## Table of mean nearest-neighbour distance, work function and surface energy: films with (10-10) faces

For 16 films with (10-10) faces, mean nearest-neighbour distance, work function and surface energy were calculated with PBE in VASP 6.6.1, and the table gives the results.

```
crystal         crystal structure    film  mean nearest-neighbour distance (Å)  work function (eV)  surface energy (J/m²)
Cu(10-10)                P6_3/mmc   6.7 Å                               2.5266                4.64                    1.4
Al(10-10)                P6_3/mmc   7.4 Å                               2.8386                4.10                    0.8
TaN(10-10)                  P-62m  16.6 Å                               2.0931                4.39                    2.7
Pt(10-10)                     hcp  12.0 Å                               2.7424                5.58                    1.0
Hf2S(10-10)              P6_3/mmc  11.7 Å                               2.5862                3.93                    2.0
YSc2N3(10-10)               P-3m1  11.4 Å                               2.1502                3.62                    2.8
MgCd2O3(10-10)              P-3m1  11.2 Å                               2.1636                5.08                    1.6
Na2MgPb(10-10)           P6_3/mmc  13.4 Å                               3.1083                3.19                    0.6
K3P(10-10)               P6_3/mmc   9.9 Å                               3.1291                1.97                    0.4
TiWC2(10-10)                 R-3m   3.5 Å                               2.0500                3.93                    2.6
MgSiP2(10-10)                R-3m   5.1 Å                               2.4000                4.72                    0.8
AuPt(10-10)                  R-3m   4.1 Å                               2.7053                5.54                    1.2
ZrHf2C3(10-10)              P-3m1  11.4 Å                               2.2226                3.84                    3.8
TaCu(10-10)                  R-3m   5.7 Å                               2.6772                4.41                    1.8
MnSb(10-10)             NiAs type   3.5 Å                               2.6846                4.48                    0.7
NiCuTe2(10-10)              P-3m1   7.2 Å                               2.5885                4.69                    0.4
```

The table shows no clear tendency connecting surface energy with work function. Of all entries, Pt(10-10) has the largest work function (5.58 eV) and K3P(10-10) the smallest (1.97 eV).